## Computed electron affinity and minimum direct gap of films with (110) faces

The table below lists the electron affinity and minimum direct gap of 12 films with (110) faces, calculated with LDA in CP2K. The geometries used here come from an earlier relaxation with PBE.

| crystal | crystal structure | film | electron affinity (eV) | minimum direct gap (eV) |
|---|---|---|---|---|
| InN(110) | zinc blende | 8.9 Å | 5.2 | 0.5 |
| In2AsP(110) | – | 8 Å, As at the surface | 4.1 | 1.0 |
| TiO2(110) | – | 10 Å, O at the surface | 6.5 | 1.2 |
| ZnO(110) | zinc blende | 4.9 Å | 4.8 | 1.5 |
| SnSiO4(110) | I4_1/amd | 4.6 Å | 6.7 | 1.5 |
| GaCuSe2(110) | I-42d | 4.0 Å | 4.0 | 1.8 |
| Cs2HgO2(110) | I4/mmm | 12.8 Å | 1.9 | 1.9 |
| Cs2CaZnBr6(110) | Fm-3m | 15.7 Å | 4.2 | 2.5 |
| BN(110) | zinc blende | 16.7 Å | 4.7 | 2.9 |
| CsTlICl(110) | P4mm | 7.0 Å | 2.0 | 3.2 |
| Cs2KScCl6(110) | Fm-3m | 7.8 Å | 2.7 | 4.0 |
| K2NaCl3(110) | I4/mmm | 6.2 Å | 1.9 | 4.6 |

The largest minimum direct gap in the table belongs to K2NaCl3(110) (4.6 eV), and the smallest to InN(110) (0.5 eV). The electron affinity and the minimum direct gap broadly move in opposite directions. Crystals with a larger electron affinity mostly have a smaller minimum direct gap.

One departure from the trend: BN(110) has a larger electron affinity than GaCuSe2(110) (4.7 eV versus 4.0 eV), while its minimum direct gap is larger (2.9 eV versus 1.8 eV). ZnO(110) and In2AsP(110) do not follow the tendency either. For ZnO(110) the electron affinity is larger (4.8 eV, as opposed to 4.1 eV for In2AsP(110)), whereas its minimum direct gap is larger, 1.5 eV compared with 1.0 eV. A mean minimum direct gap of 3.9 eV is found for the 3 crystals that contain chlorine, compared with 1.6 eV for the remainder.